# Crystals of space group P2: effective electron mass and band gap

Using SIESTA with PBEsol, the effective electron mass and band gap were calculated for 6 crystals of space group P2, and the results are collected below. All calculations start from geometries previously relaxed with PBE. The mean atomic mass requires no calculation beyond the formula and is given for reference.

```
crystal	mean atomic mass (u)	electron mass (mₑ)	band gap (eV)
MgZnW2O8	48.78	1.63	2.9
SiGe2Sn3O12	40.08	0.46	2.3
Si2GeSn3O12	37.61	0.42	1.8
ZnCdW2O8	56.12	1.64	2.9
SnSiO4	35.13	0.54	2.5
LuScTa2O8	59.15	1.87	3.9
```

A larger effective electron mass is, for the most part, accompanied by a larger band gap. In terms of effective electron mass, LuScTa2O8 (1.87 mₑ) and Si2GeSn3O12 (0.42 mₑ) mark the two ends of the range. Of the crystals listed, 3 contain silicon. Their mean effective electron mass is 0.47 mₑ, while that of the others is 1.71 mₑ.

These results do not indicate whether each crystal can actually be prepared. Some of the crystals exist only in calculations.